The table lists the electron affinity, mean nearest-neighbour distance and ionisation energy of 7 sheets that contain zirconium, calculated with PBE+D3(BJ) in GPAW.

| crystal | form | electron affinity (eV) | mean nearest-neighbour distance (Å) | ionisation energy (eV) |
|---|---|---|---|---|
| ZrHfSe4 | single layer | 5.09 | 2.68 | 5.488 |
| ZrHfS4 | 3 layers | 5.36 | 2.54 | 6.341 |
| ZrSeS | parallel, Se over Se | 5.22 | 2.60 | 5.736 |
| Zr2HfSe6 | single layer | 5.09 | 2.68 | 5.506 |
| ZrTiN2Cl2 | single layer | 5.47 | 2.23 | 6.717 |
| ZrHf2Se2S4 | single layer | 5.12 | 2.57 | 5.926 |
| ZrSe2 | 5 layers | 5.30 | 2.70 | 5.473 |

The mean nearest-neighbour distance tends to be smaller where the ionisation energy is higher.